Listed are 12 crystals of two elements with their mean nearest-neighbour distance, Young's modulus, Fermi velocity and density, as calculated with PBE in GPAW 26.7.0.

| crystal | mean nearest-neighbour distance (Å) | Young's modulus (GPa) | mean Fermi velocity (×10⁵ m/s) | density (g/cm³) |
|---|---|---|---|---|
| CaTl (CsCl type) | 3.37 | 44 | 9.0 | 6.86 |
| InCd3 (Cu3Au type) | 3.22 | 12 | 13.1 | 7.95 |
| Li2La (P6/mmm) | 3.14 | 29 | 3.5 | 3.16 |
| MgAl (R-3m) | 2.99 | 71 | 11.8 | 2.18 |
| ScGa (CsCl type) | 2.91 | 85 | 4.1 | 5.04 |
| Li3Pb (Fm-3m) | 2.90 | 42 | 8.2 | 5.04 |
| TiAu (CsCl type) | 2.84 | 99 | 2.7 | 11.56 |
| BaSi2 (P6/mmm) | 2.78 | 51 | 5.4 | 4.18 |
| ReMo (CsCl type) | 2.71 | 328 | 6.0 | 15.24 |
| AlCu3 (Cu3Au type) | 2.62 | 121 | 10.5 | 7.14 |
| Fe3Ge (Cu3Au type) | 2.58 | 188 | 2.6 | 8.22 |
| AlNi (R-3m) | 2.51 | 164 | 6.2 | 5.64 |

The Young's modulus broadly runs against the mean nearest-neighbour distance: crystals whose mean nearest-neighbour distance is larger mostly have a lower Young's modulus. CaTl departs from this: its mean nearest-neighbour distance is larger than that of Li2La (3.37 Å against 3.14 Å), yet its Young's modulus is higher (44 GPa against 29 GPa).